Table of point defects in crystals that contain aluminium with distance to the site's neighbours, maximum atomic spin moment and change in volume per atom

We calculate distance to the site's neighbours, maximum atomic spin moment and change in volume per atom for 9 point defects in crystals that contain aluminium with PBE, running VASP, and list the results below.

<table>
<tr><th>crystal</th><th>crystal structure</th><th>defect</th><th>mean distance to neighbours (Å)</th><th>max. spin moment of an atom (μB)</th><th>change in volume (%)</th></tr>
<tr><td>AlGaO3</td><td>C2/m</td><td>16.7% Mg</td><td>1.94</td><td>0.141</td><td>0.9</td></tr>
<tr><td>Al2GaInO6</td><td>R3</td><td>Ti-doped, cell of 40 atoms</td><td>2.09</td><td>0.814</td><td>−1.0</td></tr>
<tr><td>LuAlO3</td><td>R3m</td><td>Ti-doped, cell of 35 atoms</td><td>2.10</td><td>0.827</td><td>−2.2</td></tr>
<tr><td>ScAl2InO6</td><td>R3</td><td>Zn-doped, cell of 40 atoms</td><td>2.15</td><td>0.108</td><td>−0.4</td></tr>
<tr><td>LuAl2BiO6</td><td>R3</td><td>Ge-doped, cell of 40 atoms</td><td>2.19</td><td>0.286</td><td>−0.8</td></tr>
<tr><td>AlGa3O6</td><td>R3</td><td>Cd-doped, cell of 40 atoms</td><td>2.22</td><td>0.091</td><td>3.6</td></tr>
<tr><td>AlN</td><td>wurtzite</td><td>Si-doped, cell of 36 atoms</td><td>2.27</td><td>0.208</td><td>4.9</td></tr>
<tr><td>ScAlN2</td><td>Cm</td><td>8.33% Sr</td><td>2.44</td><td>0.367</td><td>2.0</td></tr>
<tr><td>ScAl3N4</td><td>Pm-3m</td><td>Si-doped, cell of 32 atoms</td><td>2.51</td><td>0.154</td><td>10.0</td></tr>
</table>

Si-doped ScAl3N4 has the largest distance to the site's neighbours in the table, at 2.51 Å, and AlGaO3 with 16.7% Mg the smallest, at 1.94 Å. The change in volume per atom and the distance to the site's neighbours tend to rise together here: a larger change in volume per atom usually comes with a larger distance to the site's neighbours. Not every pair follows the pattern. For AlGaO3 with 16.7% Mg and Ti-doped LuAlO3, the changes in volume per atom are 0.9 % and −2.2 %, so AlGaO3 with 16.7% Mg has the larger change in volume per atom, yet the distances to the site's neighbours are 1.94 Å and 2.10 Å, and the distance to the site's neighbours of AlGaO3 with 16.7% Mg is the smaller one.